**Crystals of space group C222 and their band gaps**

The table below covers 9 crystals of space group C222. The band gaps in it were calculated with r2SCAN, using VASP. The structures weren't relaxed again. They had been relaxed with LDA before. Keep in mind that the mean atomic mass comes from the formula, not from the calculations.

| crystal | band gap (eV) | mean atomic mass (u) |
|---|---|---|
| Zr3HfO8 | 4.65 | 48.35 |
| AuPdSn8 | 0.00 | 125.31 |
| Fe3ReGe8 | 0.00 | 77.90 |
| HfTi3Si8 | 0.00 | 45.56 |
| Si2GeO6 | 5.46 | 24.98 |
| Si2SnO6 | 4.07 | 30.10 |
| Ge2SnO6 | 3.38 | 40.00 |
| MnFe3Ge8 | 0.00 | 66.96 |
| SnC2O6 | 2.43 | 26.53 |

Now compare mean atomic mass with band gap: crystals with a higher mean atomic mass mostly have a smaller band gap. Not every crystal fits, though. Zr3HfO8 has a mean atomic mass of 48.35 u against 26.53 u for SnC2O6, but its band gap, at 4.65 eV, is larger than the 2.43 eV of SnC2O6. The 5 crystals that contain oxygen have a mean band gap of 4.00 eV, and the rest have one of 0.00 eV.